Density, formation energy and volume per atom of crystals that contain germanium

For 13 crystals that contain germanium I calculated the density, formation energy and volume per atom with WC in SIESTA. The results are in the table that follows.

```
crystal         structure  density (g/cm³)  formation energy (eV/atom)  volume per atom (Å³)
GeSn                 P3m1              5.4                        0.08                 29.34
Si5Ge6Pb               Cm              4.7                        0.10                 23.17
TaNb3Zn2Ge4Sb2       I4mm              8.5                       -0.07                 18.22
SiGe            NiAs type              4.6                        0.30                 18.15
ZrTiGe2              Pmma              6.8                       -0.59                 17.45
TiWGe2               Pmm2             10.1                       -0.16                 15.57
ZrHfCo4SiGe3         Amm2              8.9                       -0.55                 14.04
TiCoNi2Ge4             Pm              7.6                       -0.24                 13.98
GeSnO4               Pmmm              6.3                       -1.51                 11.24
SiGeSn2O8            Pmmm              6.0                       -1.71                 10.80
ZnCdGe2O6              R3              6.5                       -1.66                 10.75
SiGeSn2O8             P-1              6.1                       -1.92                 10.52
SiGe2SnO8            Imm2              5.8                       -1.83                  9.94
```

Comparing formation energy with density across these crystals gives no recognisable trend.